For 8 crystals that contain ruthenium, the table gives the elastic constant C33 and elastic constant C12 obtained from PET-OMat-S calculations in UPET. Mean atomic masses in the table follow directly from the formulas and are not results of the calculations.

```
crystal    structure  mean atomic mass (u)  C33 (GPa)  C12 (GPa)
NiRhRu          I4mm                  87.6        318     114.94
Cu3Ru           R-3m                  72.9        276     133.72
Al4NiRu         R-3m                  44.6        173      90.18
MnGa2Ru       P4/mmm                  73.9        163      77.43
RhRu9          P-6m2                 101.3        584     170.89
FeRuO3           R3m                  41.0        133      57.76
FeRuSb2O6         R3                  49.6         65      71.67
Cu4Ru           R-3m                  71.1        269     128.96
```

The highest elastic constant C33 in the table belongs to RhRu9 (584 GPa), the lowest to FeRuSb2O6 (65 GPa). Crystals with a higher elastic constant C12 mostly have a higher elastic constant C33 as well. Compare Cu3Ru and NiRhRu. Although the elastic constant C12 of Cu3Ru is higher (133.72 GPa against 114.94 GPa), its elastic constant C33 (276 GPa) is lower than the 318 GPa of NiRhRu.